Here are 9 crystals of two elements with their density, transverse speed of sound and maximum zone-centre phonon frequency without LO shift, all calculated with EAM in LAMMPS.

```
crystal         density (g/cm³)  transverse speed of sound (km/s)  max. phonon at Γ, no LO shift (cm⁻¹)
TiMo3 (Cmmm)              8.688                             3.293                                   292
W5Mo2 (C2/m)             16.599                             2.985                                   260
TaW7 (Cmmm)              18.960                             2.742                                   233
Co5Cu3 (Pmm2)             8.842                             2.663                                   303
Al5Ag (C2/m)              4.036                             2.598                                   293
CoCu3 (Pmmm)              8.891                             2.495                                   290
Ni3Pd (P-6m2)             9.659                             2.386                                   287
Co2Ag (I4/mmm)            9.374                             2.340                                   251
NiPd (C2/m)              10.448                             2.062                                   253
```

On the whole, the maximum zone-centre phonon frequency without LO shift falls as the density rises: where the density is higher, the maximum zone-centre phonon frequency without LO shift tends to be lower. W5Mo2 and Co2Ag go against this: W5Mo2 has the higher density (16.599 g/cm³ against 9.374 g/cm³), yet its maximum zone-centre phonon frequency without LO shift is higher, 260 cm⁻¹ against 251 cm⁻¹. The maximum zone-centre phonon frequency without LO shift ranges from 233 cm⁻¹ for TaW7 up to 303 cm⁻¹ for Co5Cu3.